**Density of states near the Fermi level and mean nearest-neighbour distance of films that contain titanium**

In this exercise we look at 6 films that contain titanium. Their density of states near the Fermi level and mean nearest-neighbour distance were calculated with PBE, using Quantum ESPRESSO, and are listed in the table.

| crystal | crystal structure | film | DOS within 0.2 eV of the Fermi level (states/eV per atom) | mean nearest-neighbour distance (Å) |
|---|---|---|---|---|
| Hf2Ti2CN3(11-20) | R-3m | 6.3 Å | 0.5 | 2.08 |
| Hf2Ti2CN(010) | Cmmm | 15.3 Å | 0.7 | 2.16 |
| Hf3TiC2N2(110) | P4mm | 6.8 Å | 0.3 | 2.18 |
| TiCu(001) | P4/nmm | 5.9 Å | 2.3 | 2.59 |
| Ti3Al(10-10) | – | 11 Å, Al at the surface | 1.1 | 2.64 |
| Ti3Nb(100) | I4/mmm | 8.0 Å | 2.0 | 2.73 |

Of all the crystals listed, TiCu(001) has the highest density of states near the Fermi level (2.3 states/eV per atom) and Hf3TiC2N2(110) the lowest (0.3 states/eV per atom). On the whole, the mean nearest-neighbour distance is larger where the density of states near the Fermi level is higher. Against this tendency, Hf2Ti2CN3(11-20) has a higher density of states near the Fermi level than Hf3TiC2N2(110) (0.5 states/eV per atom against 0.3 states/eV per atom) and still a smaller mean nearest-neighbour distance (2.08 Å against 2.18 Å).